Let's start with the table. It holds the maximum shift of a host atom, density of states near the Fermi level and defect formation energy of 8 point defects in crystals that contain ruthenium, all computed with r2SCAN+SOC in the unnamed plane-wave code.

| crystal | crystal structure | defect | max. shift of a host atom (Å) | DOS within 0.4 eV of the Fermi level (states/eV per atom) | defect formation energy (eV) |
|---|---|---|---|---|---|
| Sc3AuRu2 | P4/mmm | C interstitial, cell of 25 atoms | 0.19 | 0.4 | 0.5 |
| LiZn2Ru | Heusler | Zn vacancy, cell of 31 atoms | 0.15 | 0.5 | 2.2 |
| Al3Rh2Ru | P4/mmm | H interstitial, cell of 25 atoms | 0.11 | 0.2 | 0.5 |
| V15Ru | Pm-3m | V vacancy (site 2 of 4), cell of 31 atoms | 0.10 | 1.3 | 2.2 |
| AlRu | CsCl type | Al vacancy, cell of 31 atoms | 0.08 | 0.8 | 4.7 |
| Nb3Ru | P4/mmm | Ru vacancy, cell of 31 atoms | 0.05 | 0.7 | 3.6 |
| Al4Co2CuRu | I4/mmm | Ru vacancy, cell of 31 atoms | 0.03 | 0.4 | 1.6 |
| Al3Ru4Mo | I4/mmm | Ru-on-Mo antisite, cell of 32 atoms | 0.01 | 0.5 | 1.6 |

The defect formation energy and the density of states near the Fermi level mostly go up together here. Where the defect formation energy is higher, the density of states near the Fermi level is usually higher too. One pair that breaks the pattern is the Ru vacancy in Nb3Ru and the V vacancy in V15Ru. The defect formation energy of the Ru vacancy in Nb3Ru is 3.6 eV and that of the V vacancy in V15Ru is 2.2 eV, yet the density of states near the Fermi level of the Ru vacancy in Nb3Ru, 0.7 states/eV per atom, is lower than the 1.3 states/eV per atom of the V vacancy in V15Ru.